Using CP2K with LDA, the minimum direct gap, electron affinity and ionisation energy were calculated for 9 films that contain aluminium, and the results are gathered in the table. All calculations start from structures that had already been relaxed with PBEsol.

```
crystal            crystal structure    film  minimum direct gap (eV)  electron affinity (eV)  ionisation energy (eV)
AlInO3(11-20)                    R3c   7.7 Å                      1.7                     5.2                   6.930
AlGaInAs3(010)                  Imm2   6.2 Å                      0.7                     4.9                   5.077
AlIn2Sb2As(11-20)               P3m1  11.1 Å                      0.7                     4.2                   4.912
AlInP2(11-20)                   P3m1  10.0 Å                      1.7                     4.2                   5.625
GaAl3N4(010)                      Cm   4.7 Å                      1.8                     3.8                   5.667
GaAlN2(100)                   Pmn2_1   7.9 Å                      2.2                     3.8                   6.036
Al2O3(110)                      C2/m   5.7 Å                      4.1                     3.7                   7.575
AlGaO3(0001)                     R-3  17.7 Å                      3.7                     3.3                   7.033
YAl2N3(110)                   Cmc2_1  10.0 Å                      2.1                     1.9                   4.038
```

Of all entries, AlInO3(11-20) shows the largest electron affinity, 5.2 eV, and YAl2N3(110) the smallest, 1.9 eV. The minimum direct gap and the electron affinity tend to run counter to each other, with a larger minimum direct gap generally accompanied by a smaller electron affinity. AlInO3(11-20) does not fit this tendency: its minimum direct gap is larger than that of AlIn2Sb2As(11-20) (1.7 eV against 0.7 eV), yet its electron affinity is larger (5.2 eV against 4.2 eV). The tendency fails for Al2O3(110) and YAl2N3(110) too. Here Al2O3(110) is the one with the larger minimum direct gap, 4.1 eV as opposed to 2.1 eV, while its electron affinity is larger than that of YAl2N3(110) (3.7 eV and 1.9 eV). The 4 crystals that contain indium have a mean electron affinity of 4.6 eV, compared with 3.3 eV for the rest.